### Computed mean nearest-neighbour distance and maximum atomic spin moment for films with (100) faces

Below are mean nearest-neighbour distance and maximum atomic spin moment for 17 films with (100) faces. All numbers come from our own PBEsol calculations in the unnamed code.

| crystal | crystal structure | film | mean nearest-neighbour distance (Å) | max. spin moment of an atom (μB) |
|---|---|---|---|---|
| MgFeF4(100) | – | 10 Å, F at the surface | 1.978 | 3.46 |
| Mn2Fe3Co4Ni6(100) | – | 11 Å, Mn at the surface | 2.429 | 3.46 |
| MnFe2Co3Ni(100) | – | 10 Å, Mn at the surface | 2.437 | 3.40 |
| CaMnBi2(100) | P4/nmm | 9.0 Å | 2.837 | 3.17 |
| Fe2Ni(100) | C2/m | 18.4 Å | 2.438 | 2.78 |
| Fe2Co3NiPt(100) | – | 10 Å, Pt at the surface | 2.438 | 2.76 |
| MnFe5(100) | P2/m | 4.8 Å | 2.277 | 2.63 |
| Fe3NiRu(100) | – | 12 Å, Ru at the surface | 2.404 | 2.41 |
| CrNi3(100) | I4/mmm | 3.5 Å | 2.374 | 2.39 |
| FeCoTe2(100) | Imm2 | 5.9 Å | 2.432 | 1.97 |
| CoNiRh2(100) | – | 8 Å, Ni at the surface | 2.499 | 1.89 |
| Co4NiPd2(100) | – | 10 Å, Ni at the surface | 2.421 | 1.86 |
| LaMnAs(100) | P4/nmm | 6.0 Å | 2.541 | 1.54 |
| Fe2BiAs3(100) | – | 10 Å, Bi at the surface | 2.361 | 1.28 |
| VO2(100) | Pnma | 9.3 Å | 1.811 | 0.98 |
| CsCuBrCl2(100) | Cmcm | 10.8 Å | 2.640 | 0.52 |
| Ni2Ag3(100) | C2/m | 7.6 Å | 2.571 | 0.32 |

The mean nearest-neighbour distance and the maximum atomic spin moment vary here without any clear connection. Mean maximum atomic spin moment: 2.68 μB for the 9 crystals that contain iron, 1.58 μB for all others. Mn2Fe3Co4Ni6(100) matches FeCoTe2(100) closely in mean nearest-neighbour distance (2.429 Å against 2.432 Å) but not in maximum atomic spin moment, where it has 3.46 μB against 1.97 μB.